I calculated the gap between filled and empty levels and maximum atomic spin moment of 6 point defects in crystals that contain bismuth with PBEsol, using Quantum ESPRESSO, and the table lists the results.

| crystal | crystal structure | defect | gap between filled and empty levels (eV) | max. spin moment of an atom (μB) |
|---|---|---|---|---|
| AlBiO3 | R3c | Pb-doped, cell of 40 atoms | 0.00 | 0.121 |
| Sc3BiO6 | R3 | Sc vacancy (site 2 of 3), cell of 39 atoms | 0.03 | 0.148 |
| K3BiO3 | P2_13 | Cd-doped, cell of 28 atoms | 0.00 | 0.236 |
| SrBi2O6 | P-31m | Bi vacancy, cell of 26 atoms | 0.18 | 0.291 |
| Al4Bi2O9 | Pbam | Al vacancy (4-fold site), cell of 29 atoms | 0.10 | 0.554 |
| LaFeBi2O6 | R3 | Fe-on-Bi antisite (site 1 of 2), cell of 30 atoms | 0.65 | 3.725 |

On the whole, the maximum atomic spin moment is larger where the gap between filled and empty levels is larger. The tendency does not hold for the Sc vacancy in Sc3BiO6 and Cd-doped K3BiO3: with 0.03 eV the gap between filled and empty levels of the Sc vacancy in Sc3BiO6 is larger than the 0.00 eV of Cd-doped K3BiO3, while the maximum atomic spin moment of the Sc vacancy in Sc3BiO6, 0.148 μB, is smaller than that of Cd-doped K3BiO3, 0.236 μB.